For 8 point defects in crystals that contain gallium, the maximum gap near the Fermi level, maximum shift of a host atom and outward shift of the neighbours were calculated with r2SCAN+rVV10 using the unnamed plane-wave code, and the results are gathered in the following table.

| crystal | crystal structure | defect | max. gap near the Fermi level (eV) | max. shift of a host atom (Å) | mean outward shift of neighbours (Å) |
|---|---|---|---|---|---|
| Ga3In4AsP6 | Cm | P-on-In antisite (site 3 of 4), cell of 28 atoms | 0.44 | 0.30 | -0.11 |
| Li3AlGa2Se3S3 | Cm | Li vacancy (site 2 of 2), cell of 35 atoms | 1.19 | 0.08 | 0.03 |
| ScAlGaInO6 | R3 | Al-on-Sc antisite, cell of 40 atoms | 3.77 | 0.18 | -0.13 |
| Ga2In2TeSe3 | Cm | Se-on-Te antisite, +1% biaxial strain in the (100) plane, cell of 32 atoms | 0.55 | 0.09 | -0.07 |
| LiGaMo2O8 | P-1 | O vacancy (site 4 of 8), cell of 23 atoms | 1.94 | 0.62 | -0.14 |
| Al3Ga5N8 | P3m1 | Al-on-Ga antisite (site 5 of 5), cell of 48 atoms | 2.97 | 0.06 | -0.05 |
| Sc3Ga2InN6 | Cm | Sc-on-Ga antisite (site 1 of 2), cell of 24 atoms | 1.56 | 0.08 | 0.04 |
| ScAl3Ga2N6 | Cm | Sc-on-Ga antisite (site 1 of 2), cell of 36 atoms | 3.81 | 0.14 | 0.10 |

In most cases, a crystal whose maximum shift of a host atom is larger than that of another has the smaller outward shift of the neighbours of the two, though some pairs depart from this pattern. The Sc-on-Ga antisite in ScAl3Ga2N6 runs against this tendency: its maximum shift of a host atom of 0.14 Å is larger than that of the Al-on-Ga antisite in Al3Ga5N8 (0.06 Å), yet its outward shift of the neighbours, 0.10 Å, is larger than the -0.05 Å found for the Al-on-Ga antisite in Al3Ga5N8.